Below are bulk modulus, shear modulus and band gap of 9 crystals of two elements. All values were calculated in ABINIT with PBE+D3(BJ).

```
crystal,structure,bulk modulus (GPa),shear modulus (GPa),band gap (eV)
CsBr,CsCl type,15,8.9,4.45
CsCl,CsCl type,17,9.6,5.19
MgI2,CdI2 type,18,10.6,3.49
MgBr2,CdI2 type,20,11.5,4.38
MgCl2,CdI2 type,22,12.7,5.56
MgTe,rock salt,48,36.0,0.42
InP,zinc blende,65,31.8,0.60
ZnO,zinc blende,131,38.8,0.66
BP,zinc blende,171,168.9,1.21
```

At 5.56 eV, the band gap of MgCl2 is the largest band gap in the table. At 0.42 eV, that of MgTe is the smallest band gap. On the whole, the shear modulus is lower where the band gap is larger.

MgCl2 is an exception: its band gap is larger than that of CsBr (5.56 eV against 4.45 eV), yet its shear modulus is higher (12.7 GPa against 8.9 GPa). The mean band gap is 0.82 eV among the 3 crystals that have the zinc-blende structure and 3.92 eV among the others.

As is usual for PBE+D3(BJ), the calculated band gaps fall short of measured ones.